We computed density of states near the Fermi level, change in volume per atom and distance to the site's neighbours with HSEsol in the unnamed plane-wave code for 8 point defects in crystals that contain cobalt, and the table gives the results.

| crystal | crystal structure | defect | DOS within 0.4 eV of the Fermi level (states/eV per atom) | change in volume (%) | mean distance to neighbours (Å) |
|---|---|---|---|---|---|
| CoSi2 | fluorite | Cr-doped, cell of 24 atoms | 0.2 | 1.17 | 2.4178 |
| FeCo2Si | Heusler | Pt-doped, cell of 32 atoms | 0.1 | 2.64 | 2.5150 |
| Hf4Co7Ge6 | Im-3m | Ir-doped, cell of 34 atoms | 0.3 | 0.99 | 2.5227 |
| V3Co | Pm-3n | Pt-doped, cell of 32 atoms | 0.6 | 1.57 | 2.6091 |
| CoPtO2 | R-3m | In-doped, cell of 28 atoms | 0.1 | 4.22 | 2.0698 |
| ScZr3Co8 | R3m | Lu-doped, cell of 48 atoms | 0.8 | 0.47 | 2.8518 |
| CoSn2 | I4/mcm | Rh-doped, cell of 24 atoms | 0.3 | 1.34 | 2.7286 |
| AlCo2Si2 | P-3m1 | Pt-doped, cell of 30 atoms | 0.2 | 2.39 | 2.5351 |

The density of states near the Fermi level and the distance to the site's neighbours move in the same direction for most of these crystals, with a higher density of states near the Fermi level generally meaning a larger distance to the site's neighbours. Look at Cr-doped CoSi2 and Pt-doped FeCo2Si to see that the rule is not strict: Cr-doped CoSi2 has a higher density of states near the Fermi level (0.2 states/eV per atom against 0.1 states/eV per atom), but a smaller distance to the site's neighbours (2.4178 Å against 2.5150 Å). Averaged over the 3 crystals that contain silicon, the density of states near the Fermi level is 0.2 states/eV per atom, compared with 0.4 states/eV per atom for the rest.